# Debye temperature, volume per atom, shear modulus and longitudinal speed of sound for elemental crystals

For 9 elemental crystals, the Debye temperature, volume per atom, shear modulus and longitudinal speed of sound were calculated in VASP 6.6.1 at the PBE level and are listed in the table.

```json
[
  {"crystal": "Si (diamond)", "elastic Debye temperature (K)": 631.26, "volume per atom (Å³)": 20.44, "shear modulus (GPa)": 62.7, "longitudinal speed of sound (km/s)": 8.70},
  {"crystal": "Si (C2/m)", "elastic Debye temperature (K)": 591.24, "volume per atom (Å³)": 21.23, "shear modulus (GPa)": 54.2, "longitudinal speed of sound (km/s)": 8.35},
  {"crystal": "Ni (I4/mmm)", "elastic Debye temperature (K)": 444.85, "volume per atom (Å³)": 10.83, "shear modulus (GPa)": 78.3, "longitudinal speed of sound (km/s)": 5.80},
  {"crystal": "Ir (fcc)", "elastic Debye temperature (K)": 428.98, "volume per atom (Å³)": 14.52, "shear modulus (GPa)": 221.0, "longitudinal speed of sound (km/s)": 5.42},
  {"crystal": "W (Pm-3n)", "elastic Debye temperature (K)": 353.74, "volume per atom (Å³)": 16.41, "shear modulus (GPa)": 135.8, "longitudinal speed of sound (km/s)": 5.09},
  {"crystal": "Cu (hcp)", "elastic Debye temperature (K)": 346.62, "volume per atom (Å³)": 12.01, "shear modulus (GPa)": 49.5, "longitudinal speed of sound (km/s)": 4.82},
  {"crystal": "Ag (P6_3/mmc)", "elastic Debye temperature (K)": 213.87, "volume per atom (Å³)": 17.84, "shear modulus (GPa)": 27.9, "longitudinal speed of sound (km/s)": 3.57},
  {"crystal": "Ag (hcp)", "elastic Debye temperature (K)": 213.01, "volume per atom (Å³)": 17.89, "shear modulus (GPa)": 28.2, "longitudinal speed of sound (km/s)": 3.56},
  {"crystal": "Sr (fcc)", "elastic Debye temperature (K)": 132.44, "volume per atom (Å³)": 54.85, "shear modulus (GPa)": 6.1, "longitudinal speed of sound (km/s)": 2.75}
]
```

Sorted by longitudinal speed of sound, the crystals stand in exactly the same order as sorted by Debye temperature. The Debye temperature is highest for Si (diamond) and lowest for Sr, with values of 631.26 K and 132.44 K. Densities from PBE are usually slightly too low, because the calculated volumes are slightly larger than measured.